For 11 crystals of space group Pm we calculated the formation energy and band gap with rev-vdW-DF2 in Quantum ESPRESSO, and the results are gathered in the table below. Unlike the other columns, the mean atomic mass comes straight from the formula rather than from the calculations.

| crystal | formation energy (eV/atom) | mean atomic mass (u) | band gap (eV) |
|---|---|---|---|
| Ge2Pb2Te2SeS | −0.28 | 116 | 0.0 |
| ScGeSbTe3Se | −0.56 | 100 | 0.0 |
| ZrPtTe2S2 | −0.77 | 101 | 0.0 |
| MoSn3S8 | −0.52 | 59 | 0.0 |
| Zr3WTe7Se | −0.63 | 119 | 0.0 |
| TiSn3S8 | −0.71 | 55 | 0.0 |
| Ge3PbTe4 | −0.15 | 117 | 0.2 |
| HfPtSe3S | −0.88 | 107 | 0.2 |
| ZrPtSe2S2 | −0.91 | 85 | 0.4 |
| Ge7SnTe2Se5S | −0.23 | 82 | 0.5 |
| Ge7SnTeSe5S2 | −0.28 | 76 | 0.6 |

We could not find any clear connection between the formation energy and the band gap in these crystals. Looking at the formation energy, the values span from −0.91 eV/atom for ZrPtSe2S2 to −0.15 eV/atom for Ge3PbTe4. The 5 crystals that contain germanium have a mean formation energy of −0.30 eV/atom, while the others average −0.74 eV/atom.